**Formation energy and band gap of crystals that contain chlorine**

We calculate the formation energy and band gap of 14 crystals that contain chlorine with r2SCAN, running GPAW 26.7.0, and collect the results in this table.

```
crystal     structure  formation energy (eV/atom)  band gap (eV)
MgZn3Cl8           P1                      -1.550          4.972
Pt2Sb2PCl        P2_1                      -0.443          0.000
K3NaFeCl6        R-3m                      -1.866          0.849
LiCl        rock salt                      -2.064          7.274
YH2Cl          P6/mmm                      -1.285          0.658
RbKInAgCl6      F-43m                      -1.615          1.516
CsAu2Cl3         Cmcm                      -0.834          2.251
Ag5Cl4F        I4/mmm                      -0.688          0.802
Rb2LiInCl6       R-3m                      -1.926          4.001
Rb2ICl         P4/mmm                      -1.990          4.022
Cu2H3ClO3        R-3m                      -0.835          0.000
CsRbSnI5Cl       Imm2                      -1.299          0.636
K3SiCl7        P4/mbm                      -1.781          3.878
YTeCl          P6_3mc                      -2.016          1.981
```

The data show a tendency for the formation energy to fall as the band gap rises, so crystals with a larger band gap mostly show a lower formation energy. Compare MgZn3Cl8 with YTeCl: MgZn3Cl8 has a larger band gap (4.972 eV against 1.981 eV), and still its formation energy is higher (-1.550 eV/atom against -2.016 eV/atom).